Calculations with r2SCAN in GPAW provided the defect formation energy and gap between filled and empty levels of 8 point defects in crystals that contain tin, which are summarized in the table below.

| crystal | crystal structure | defect | defect formation energy (eV) | gap between filled and empty levels (eV) |
|---|---|---|---|---|
| HfSnS4 | Imma | Hf-on-Sn antisite, cell of 24 atoms | -4.12 | 0.52 |
| Si11Sn | Cm | Si vacancy (site 3 of 11), cell of 23 atoms | 2.76 | 0.46 |
| Si7SnC8 | Pm | Si vacancy (site 1 of 7), cell of 31 atoms | 7.39 | 0.22 |
| Si5GeSn2 | Amm2 | Sn-on-Ge antisite, cell of 32 atoms | 0.54 | 0.18 |
| ZrSnSe2S2 | Cm | S interstitial, cell of 25 atoms | 0.42 | 0.13 |
| SiSn | Imm2 | Sn vacancy (site 1 of 3), cell of 29 atoms | 1.54 | 0.00 |
| Si5SnC6 | P31m | C vacancy (site 2 of 3), cell of 35 atoms | 5.37 | 0.00 |
| GeSn2Te2Se | P3m1 | Sn vacancy (next to 6 Te), cell of 23 atoms | 0.66 | 0.00 |

For these crystals, knowing the gap between filled and empty levels says little about the defect formation energy.

All defects considered are neutral. Their energies are given for atoms exchanged with the pure elements.